## Band gaps in crystals that contain cadmium

I calculated the band gaps of 13 crystals that contain cadmium with HSE06@PBE in GPAW, and the table below lists the results. The geometries come from an earlier relaxation with PBE. The column with mean atomic mass is taken from the formula, not from any calculation.

```json
[
  {"crystal": "Cd3Te2Se", "structure": "Imm2", "band gap (eV)": 1.16, "mean atomic mass (u)": 111.90},
  {"crystal": "CsCdI2Cl", "structure": "Pmmm", "band gap (eV)": 2.52, "mean atomic mass (u)": 106.91},
  {"crystal": "MgCd3Te2Se2", "structure": "P3m1", "band gap (eV)": 1.15, "mean atomic mass (u)": 96.83},
  {"crystal": "ZnCdTeSe", "structure": "Pmm2", "band gap (eV)": 1.20, "mean atomic mass (u)": 96.09},
  {"crystal": "Mg2ZnCdTe4", "structure": "Pm", "band gap (eV)": 2.15, "mean atomic mass (u)": 92.10},
  {"crystal": "Cd2SeS", "structure": "P-4m2", "band gap (eV)": 1.50, "mean atomic mass (u)": 83.96},
  {"crystal": "ZnBeCd2Se4", "structure": "Pm", "band gap (eV)": 1.74, "mean atomic mass (u)": 76.89},
  {"crystal": "Zn3Cd3Se2S4", "structure": "P3m1", "band gap (eV)": 1.52, "mean atomic mass (u)": 68.30},
  {"crystal": "ZnCd3S4", "structure": "Cm", "band gap (eV)": 2.14, "mean atomic mass (u)": 66.36},
  {"crystal": "Sr3CdPtO6", "structure": "R-3c", "band gap (eV)": 3.47, "mean atomic mass (u)": 60.58},
  {"crystal": "ZnGa4CdO8", "structure": "F-43m", "band gap (eV)": 3.32, "mean atomic mass (u)": 41.76},
  {"crystal": "Ca3CdF8", "structure": "Pm-3m", "band gap (eV)": 7.03, "mean atomic mass (u)": 32.05},
  {"crystal": "Ba2CdB6O12", "structure": "R-3", "band gap (eV)": 6.00, "mean atomic mass (u)": 30.66}
]
```

Where the band gap is larger, the mean atomic mass tends to be lower, with some exceptions. An exception I find is CsCdI2Cl, whose band gap (2.52 eV) is larger than that of Cd2SeS (1.50 eV) while its mean atomic mass (106.91 u) is higher than that of Cd2SeS (83.96 u). In this set the band gap is smallest for MgCd3Te2Se2 (1.15 eV) and largest for Ca3CdF8 (7.03 eV). For the 6 entries that contain selenium, the mean band gap comes to 1.38 eV, compared with 3.80 eV for all others.